Crystals that contain palladium: calculated elastic constant C44, elastic constant C13 and mean nearest-neighbour distance

Collected here are the elastic constant C44, elastic constant C13 and mean nearest-neighbour distance of 9 crystals that contain palladium. None of the values is taken from experiment, since each was obtained in a PBEsol calculation with VASP 6.6.1.

\begin{tabular}{lrrr}
\hline
crystal & C44 (GPa) & C13 (GPa) & mean nearest-neighbour distance (Å) \\
\hline
Ta3Pd2 (I4/mmm) & 110 & 175 & 2.73 \\
PdPtSi (P-62m) & 103 & 195 & 2.44 \\
Ni2Pd (P-3m1) & 82 & 134 & 2.48 \\
AgPd2Sn (P4/mmm) & 66 & 145 & 2.81 \\
Cu3Pd3Sn2 (P-6m2) & 51 & 118 & 2.68 \\
YNbPd (I4mm) & 49 & 79 & 2.84 \\
In3Pd2 (P-3m1) & 44 & 68 & 2.74 \\
PdAs2O6 (P-31m) & 5 & 99 & 1.90 \\
PdGeO2 (P4/mmm) & 3 & 76 & 2.13 \\
\hline
\end{tabular}

The elastic constant C44 and the elastic constant C13 broadly rise together: crystals whose elastic constant C44 is higher usually also have a higher elastic constant C13. An exception to the trend appears when Ta3Pd2 is compared with PdPtSi. The elastic constant C44 of Ta3Pd2, 110 GPa, is higher than that of PdPtSi, 103 GPa, and still its elastic constant C13 is lower, 175 GPa against 195 GPa. The elastic constant C13 spans a range from 68 GPa for In3Pd2 up to 195 GPa for PdPtSi.